Calculated minimum direct gap and formation energy: crystals of four elements

Calculated minimum direct gap and formation energy are given here for 17 crystals of four elements. The method is PBE, and the program is Quantum ESPRESSO 7.5. The column of mean atomic mass needs no calculation. The formula fixes it.

| crystal | minimum direct gap (eV) | formation energy (eV/atom) | mean atomic mass (u) |
|---|---|---|---|
| Zn3Cd3Te4Se2 (P3m1) | 0.2 | −0.48 | 100.1 |
| Ga3In3As2P4 (Cm) | 0.3 | −0.30 | 68.9 |
| Ge2SnTe2Se (Cm) | 0.4 | −0.19 | 99.7 |
| Al6Ga2P7N (Cm) | 0.6 | −0.57 | 33.3 |
| Sr2InSbN4 (C2/m) | 0.7 | −0.15 | 58.5 |
| AlAgTeSe (Cc) | 1.0 | −0.47 | 85.4 |
| Sc4Se2SO3 (C2) | 1.2 | −2.38 | 41.8 |
| Zn3AlInO6 (R3m) | 1.3 | −1.80 | 39.4 |
| LiLaSn2O6 (Fm-3m) | 1.4 | −1.93 | 47.9 |
| HgPb2B2O6 (R-3m) | 1.5 | −1.49 | 66.6 |
| Ga2BAsN4 (Pm) | 1.7 | 0.00 | 35.2 |
| YAl2InN4 (P-42m) | 1.8 | −0.89 | 39.2 |
| CsKSnCl6 (F-43m) | 2.5 | −1.53 | 55.9 |
| LaGa2BiO6 (P4/mmm) | 2.7 | −1.93 | 58.3 |
| Ba3Nb2PbO9 (P6_3/mmc) | 3.0 | −2.63 | 63.3 |
| K2Si2Pb2O7 (P-3) | 3.3 | −2.13 | 50.8 |
| Zr2SiGeO8 (I-4m2) | 4.7 | −2.82 | 34.3 |

The formation energy ranges from −2.82 eV/atom for Zr2SiGeO8 to 0.00 eV/atom for Ga2BAsN4. Crystals with a larger minimum direct gap mostly have a lower formation energy. The rule has exceptions. One exception is Ga2BAsN4. Its minimum direct gap of 1.7 eV exceeds the 0.6 eV of Al6Ga2P7N. Its formation energy, 0.00 eV/atom, is nevertheless higher than the −0.57 eV/atom of Al6Ga2P7N. The comparison of YAl2InN4 with Sc4Se2SO3 gives one more exception. The minimum direct gap is 1.8 eV for YAl2InN4 and 1.2 eV for Sc4Se2SO3, so YAl2InN4 has the larger value. The formation energy is −0.89 eV/atom for YAl2InN4 and −2.38 eV/atom for Sc4Se2SO3, which makes it higher for YAl2InN4. Split the table by whether the crystals contain oxygen. The 8 that do have a mean formation energy of −2.14 eV/atom. The others have a mean of −0.51 eV/atom.